# Density of states near the Fermi level and surface energy of films with (100) faces that contain boron

Table of density of states near the Fermi level and surface energy for 8 films with (100) faces that contain boron. The calculations were done in VASP 6.6.1 with PBEsol.

\begin{tabular}{lrrrr}
\hline
crystal & crystal structure & film & DOS within 0.2 eV of the Fermi level (states/eV per atom) & surface energy (J/m²) \\
\hline
Fe2B(100) & I4/mcm & 5.0 Å & 0.980 & 3.687 \\
HfTiB2(100) & Pmn2\_1 & 7.8 Å & 0.577 & 3.203 \\
ScVB2(100) & Pmn2\_1 & 4.6 Å & 0.575 & 2.725 \\
Ti2BC(100) & P2\_1/m & 4.4 Å & 0.522 & 1.912 \\
LuNi2B2C(100) & I4/mmm & 3.4 Å & 0.508 & 2.441 \\
ScTaB2(100) & Pmn2\_1 & 7.8 Å & 0.437 & 2.881 \\
LaRh2B2C(100) & I4/mmm & 7.7 Å & 0.362 & 2.014 \\
AlBP2(100) & C2/m & 17.6 Å & 0.156 & 0.757 \\
\hline
\end{tabular}

The surface energy runs from 0.757 J/m² for AlBP2(100) up to 3.687 J/m² for Fe2B(100). Roughly speaking, density of states near the Fermi level follows surface energy: a higher surface energy mostly goes with a higher density of states near the Fermi level. Not every pair follows it. For ScTaB2(100) the surface energy is 2.881 J/m² and for Ti2BC(100) it is 1.912 J/m², but the density of states near the Fermi level of ScTaB2(100) (0.437 states/eV per atom) is lower than that of Ti2BC(100) (0.522 states/eV per atom).